Bulk modulus, shear modulus and transverse speed of sound for crystals that contain selenium

Calculated bulk modulus, shear modulus and transverse speed of sound for 16 crystals that contain selenium are given in the table. The calculations used PET-OMat-S as implemented in UPET 0.3.1.

```
crystal          structure  bulk modulus (GPa)  shear modulus (GPa)  transverse speed of sound (km/s)
NiSe           zinc blende                86.0                    6                             1.016
LiAgSe                P2_1                34.5                    8                             1.181
Sc2AgAsSe2           I-4m2                48.4                    6                             1.217
Hg4TeSeS2             Pmm2                42.0                   11                             1.247
MgHg4Te2Se3            R3m                37.7                   14                             1.416
CdPb3Se2S2            R-3m                52.0                   17                             1.510
Hg7SeS6               Imm2                47.3                   17                             1.519
Ag2HgSnSe2S2            Cm                45.6                   15                             1.584
Cd4Hg2Se3S3           P3m1                47.2                   15                             1.631
Cd5SeS4                 Cm                51.1                   17                             1.898
Lu2Se3                Immm                45.3                   27                             1.955
MgCd5SeS5             P31m                51.9                   17                             1.991
In2Cu2Se3S              C2                55.8                   22                             2.017
BeCu2GeTe2Se2           C2                55.9                   28                             2.244
La4SeS3              Pm-3m                78.5                   30                             2.277
Al2Se3                Immm                50.1                   33                             2.737
```

A mean shear modulus of 10 GPa is found for the 3 crystals that contain silver, compared with 20 GPa for the remainder. As a rule, though not without exceptions, a higher transverse speed of sound goes together with a higher shear modulus in this table. This does not hold for Cd4Hg2Se3S3 and CdPb3Se2S2. Although the transverse speed of sound of Cd4Hg2Se3S3 is higher (1.631 km/s compared with 1.510 km/s), its shear modulus is lower (15 GPa compared with 17 GPa).

Calculations of this kind do not establish whether all of these crystals can actually be made, and some of them exist only on paper.